### Table of minimum direct gap and effective electron mass for crystals of three elements

For 7 crystals of three elements, the table gives the minimum direct gap and effective electron mass as calculated with PBEsol in GPAW 26.7.0. Mean atomic masses are obtained from the formulas alone and are not results of the calculations.

| crystal | structure | mean atomic mass (u) | minimum direct gap (eV) | electron mass (mₑ) |
|---|---|---|---|---|
| Mg6SO5 | P2/m | 21 | 1.931 | 0.31 |
| ZnSiO3 | R32 | 28 | 3.601 | 0.32 |
| TiGeO4 | Pnc2 | 31 | 2.726 | 1.35 |
| AlSbO4 | P3_221 | 35 | 2.855 | 0.47 |
| ScIn2N3 | P3m1 | 53 | 0.720 | 0.13 |
| Ca2AsBr | R-3m | 59 | 1.487 | 0.43 |
| ZnCd2S3 | P3m1 | 64 | 1.141 | 0.13 |

The minimum direct gap is largest for ZnSiO3 (3.601 eV) and smallest for ScIn2N3 (0.720 eV). In general, the effective electron mass is larger for crystals whose minimum direct gap is larger. Compared with TiGeO4, ZnSiO3 has the larger minimum direct gap (3.601 eV against 2.726 eV), yet its effective electron mass is smaller, at 0.32 mₑ against 1.35 mₑ.